## Films that contain germanium and their calculated ionisation energy, minimum direct gap and electron affinity

Here are 9 films that contain germanium with their ionisation energy, minimum direct gap and electron affinity. Every value comes from a revPBE calculation in GPAW. The crystal structures were relaxed beforehand with PBE, a different method from the one used here.

| crystal | crystal structure | film | ionisation energy (eV) | minimum direct gap (eV) | electron affinity (eV) |
|---|---|---|---|---|---|
| SiGeO4(100) | P-42_1m | 8.7 Å | 8.22 | 2.842 | 5.38 |
| GeO2(100) | rutile | 11.2 Å | 8.16 | 1.864 | 6.30 |
| SiGeSn2(110) | C2/m | 6.1 Å, H-capped | 4.96 | 1.814 | 3.28 |
| ZnGeN2(010) | Pna2_1 | 9.7 Å | 5.91 | 1.608 | 4.34 |
| TiGeO4(010) | Cmmm | 16.3 Å | 7.47 | 1.094 | 6.38 |
| GeSnO4(001) | P2_1/c | 5.1 Å | 7.05 | 1.084 | 5.97 |
| Ge2TeS(010) | Cm | 10.1 Å | 4.73 | 1.062 | 3.84 |
| Si3GeSn2C4(11-20) | P3m1 | 3.4 Å | 4.48 | 0.877 | 3.60 |
| Si2GeSn3(010) | Imm2 | 4.3 Å, H-capped | 4.34 | 0.722 | 3.62 |

On the whole, the crystals with a higher ionisation energy are also the ones with a larger minimum direct gap. Compare TiGeO4(010) and SiGeSn2(110). The ionisation energy of TiGeO4(010) is higher (7.47 eV against 4.96 eV), but its minimum direct gap is smaller (1.094 eV against 1.814 eV). The mean minimum direct gap is 1.124 eV for the 4 crystals that contain tin and 1.694 eV for all the others.